# Table of band gaps for crystals of space group I-42d

The table below gives the band gaps of 7 crystals of space group I-42d, as calculated with HSE06 in PySCF 2.15.1. The crystal structures had been relaxed with PBEsol before these calculations were made. Unlike the other columns, the mean atomic mass follows from the formula and not from the calculations.

| crystal | mean atomic mass (u) | band gap (eV) |
|---|---|---|
| ZnSiAs2 | 61 | 1.79 |
| AlCuSe2 | 62 | 1.95 |
| ZnGeAs2 | 72 | 0.84 |
| ZnSnAs2 | 83 | 0.59 |
| In2AsP | 84 | 0.72 |
| InAlSb2 | 96 | 1.24 |
| ZnSnSb2 | 107 | 0.46 |

- The largest band gap in the table is found for AlCuSe2 (1.95 eV), and the smallest for ZnSnSb2 (0.46 eV).
- A tendency can be seen for the band gap to be smaller where the mean atomic mass is higher.
- An exception is seen with InAlSb2 and ZnSnAs2: InAlSb2 has the higher mean atomic mass (96 u against 83 u), yet its band gap (1.24 eV) is larger than that of ZnSnAs2 (0.59 eV).
- When one element is exchanged for heavier members of the same group, as in ZnSiAs2 1.79 eV, ZnGeAs2 0.84 eV, ZnSnAs2 0.59 eV, the band gap falls at each step.